**A table of mean nearest-neighbour distance, minimum direct gap and electron affinity for films with (100) faces**

Below are the mean nearest-neighbour distance, minimum direct gap and electron affinity of 7 films with (100) faces. They come from r2SCAN calculations in the unnamed code.

\begin{tabular}{lrrrrr}
\hline
crystal & crystal structure & film & mean nearest-neighbour distance (Å) & minimum direct gap (eV) & electron affinity (eV) \\
\hline
HfO2(100) & P2\_1/c & 5.0 Å & 1.99 & 4.211 & 3.5 \\
Lu4S5O(100) & C2 & 14.7 Å & 2.41 & 2.973 & 2.9 \\
GaAlN2(100) & P-4m2 & 11.0 Å & 1.88 & 2.689 & 3.3 \\
SrB2C2(100) & I4/mcm & 10.8 Å & 1.74 & 1.754 & 3.1 \\
Ga2In3As5(100) & Imm2 & 8.4 Å & 2.51 & 1.344 & 3.8 \\
Ag2S3(100) & Fdd2 & 6.0 Å & 2.22 & 1.315 & 4.7 \\
GaIn4Sb5(100) & I-4m2 & 9.3 Å & 2.78 & 0.762 & 4.0 \\
\hline
\end{tabular}

The minimum direct gap ranges from 0.762 eV for GaIn4Sb5(100) to 4.211 eV for HfO2(100). In most cases, a larger electron affinity goes with a smaller minimum direct gap. An exception is HfO2(100). Its electron affinity of 3.5 eV is larger than the 3.1 eV of SrB2C2(100). Its minimum direct gap of 4.211 eV is larger than the 1.754 eV of SrB2C2(100).